**Point defects in crystals that contain silicon: change in volume per atom and distance to the site's neighbours**

I ran PET-OMat-S+D3(BJ) calculations in UPET for 10 point defects in crystals that contain silicon. The table gives the resulting change in volume per atom and distance to the site's neighbours for each of them.

```
crystal    crystal structure                      defect  change in volume (%)  mean distance to neighbours (Å)
SiC                   P6_3mc                    2.78% Ag                  1.09                           2.1210
ZnSiO3                   R32  Al-doped, cell of 40 atoms                  1.14                           1.9291
SiO2                  P3_221  Ge-doped, cell of 27 atoms                  0.88                           1.7453
SiGe7                   P3m1  In-doped, cell of 72 atoms                  0.74                           2.5571
Si2N2O                Cmc2_1  Sb-doped, cell of 30 atoms                  3.47                           2.0534
SnSiO4                  Cmmm  Bi-doped, cell of 24 atoms                  3.87                           2.1831
Hf2Si2SeS               P4mm  Cl-doped, cell of 24 atoms                  0.76                           2.7061
Hg2SiO4                 Fddd  Ga-doped, cell of 28 atoms                 -0.14                           1.8636
TiSiC2                  P3m1  Sb-doped, cell of 32 atoms                  2.59                           2.0986
Si7SnC8                   Cm  In-doped, cell of 32 atoms                  3.16                           2.1393
```

Of all entries, Cl-doped Hf2Si2SeS has the largest distance to the site's neighbours, at 2.7061 Å, and Ge-doped SiO2 the smallest, at 1.7453 Å. In this table, change in volume per atom and distance to the site's neighbours are not related in any clear way. I split the table into the 5 crystals that contain oxygen and the remaining ones. Their mean distances to the site's neighbours are 1.9549 Å and 2.3244 Å.